Table of band gaps for crystals of space group R-3m that contain oxygen

The values below are calculated, not measured. They give the band gaps of 8 crystals of space group R-3m that contain oxygen, from HSE06 runs in VASP 6.6.1. The structures used here come from an earlier relaxation with r2SCAN. The mean atomic mass comes from the formula alone, not from the calculations.

| crystal | band gap (eV) | mean atomic mass (u) |
|---|---|---|
| MgO | 5.8 | 20.15 |
| Ca3Ta2O8 | 5.7 | 46.93 |
| YCuO2 | 4.0 | 46.11 |
| Ba3Mn2O8 | 3.3 | 49.99 |
| HfTiO4 | 3.0 | 48.39 |
| LaCdPO | 2.1 | 74.57 |
| Cs2O | 1.9 | 93.94 |
| NbGaO2 | 0.0 | 48.66 |

- The mean atomic mass and the band gap tend to move in opposite ways. A higher mean atomic mass usually comes with a smaller band gap.
- NbGaO2 and LaCdPO are a counterexample. With 74.57 u against 48.66 u, LaCdPO has the higher mean atomic mass. But its band gap is larger: 2.1 eV, against 0.0 eV for NbGaO2.
- The band gap is largest for MgO (5.8 eV) and smallest for NbGaO2 (0.0 eV).
- The mean atomic mass is almost equal for HfTiO4 (48.39 u) and NbGaO2 (48.66 u). The band gap is not: 3.0 eV for HfTiO4, 0.0 eV for NbGaO2.